This table holds calculated defect formation energy and gap between filled and empty levels for 9 nitrogen interstitials in crystals that contain nitrogen. The calculations used PBEsol and were run in VASP 6.6.1.

```
crystal     crystal structure                                                                     defect  defect formation energy (eV)  gap between filled and empty levels (eV)
GaN               zinc blende                                           N interstitial, cell of 33 atoms                         5.966                                      0.00
Mg3ZnSi4N8                 P1                                           N interstitial, cell of 33 atoms                         4.266                                      0.53
Ga2InN3                  P3m1                                           N interstitial, cell of 25 atoms                         3.844                                      0.00
Ge3Sn3N8                 R-3m                                           N interstitial, cell of 29 atoms                         3.323                                      0.00
GaInN2                     Cm                                           N interstitial, cell of 37 atoms                         3.179                                      0.00
Sc2AlIn2N5                R3m                                           N interstitial, cell of 41 atoms                         3.135                                      0.00
ScAlIn2N4                Cmmm                                           N interstitial, cell of 33 atoms                         2.821                                      0.00
SiGeSnN4                   Pm                                           N interstitial, cell of 29 atoms                         2.546                                      0.00
ScGaInN3                 Imm2  N interstitial, −2.4% biaxial strain in the (001) plane, cell of 31 atoms                         1.950                                      0.29
```

The N interstitial in GaN and the N interstitial in ScGaInN3 mark the two ends of the defect formation energy range. The value is 5.966 eV for the N interstitial in GaN and 1.950 eV for the N interstitial in ScGaInN3. We find no clear trend of the gap between filled and empty levels with the defect formation energy in this set. The defects are neutral. Their energies are for atoms exchanged with the pure elements.